**Films with (010) faces that contain molybdenum: work function, mean nearest-neighbour distance and density of states near the Fermi level**

This table gives calculated work function, mean nearest-neighbour distance and density of states near the Fermi level of 10 films with (010) faces that contain molybdenum. The calculations were done with LDA in SIESTA 5.4.2.

```
crystal         crystal structure                     film  work function (eV)  mean nearest-neighbour distance (Å)  DOS within 0.2 eV of the Fermi level (states/eV per atom)
TaWMo2(010)                     –    9 Å, W at the surface                4.47                               2.6604                                                       0.73
Ta2Cr3Mo5(010)                  –  11 Å, Ta at the surface                4.79                               2.5676                                                       0.85
Ti2Cr3Mo5(010)                  –  11 Å, Ti at the surface                4.47                               2.5652                                                       0.86
V2Cr3Mo5(010)                   –   11 Å, V at the surface                4.51                               2.5402                                                       0.86
TaMo(010)                       –   9 Å, Ta at the surface                4.42                               2.6990                                                       0.89
TaNbMo2(010)                    –   9 Å, Nb at the surface                4.31                               2.7000                                                       0.89
CrMo(010)                       –  11 Å, Cr at the surface                4.48                               2.4975                                                       0.94
TiTaMo2(010)                    –   9 Å, Ti at the surface                4.11                               2.6528                                                       1.20
TiNbMo2(010)                 Imm2                    6.6 Å                4.35                               2.6327                                                       1.30
Fe2Co3Mo(010)                   –  12 Å, Mo at the surface                4.57                               2.3877                                                       1.37
```

The largest mean nearest-neighbour distance belongs to TaNbMo2(010) with 2.7000 Å, the smallest mean nearest-neighbour distance to Fe2Co3Mo(010) with 2.3877 Å. Work function and mean nearest-neighbour distance mostly change in opposite directions, with larger work functions going along with smaller mean nearest-neighbour distances. The trend does not always hold. Ta2Cr3Mo5(010) has a larger work function than CrMo(010) (4.79 eV against 4.48 eV), yet its mean nearest-neighbour distance is larger: 2.5676 Å compared with 2.4975 Å.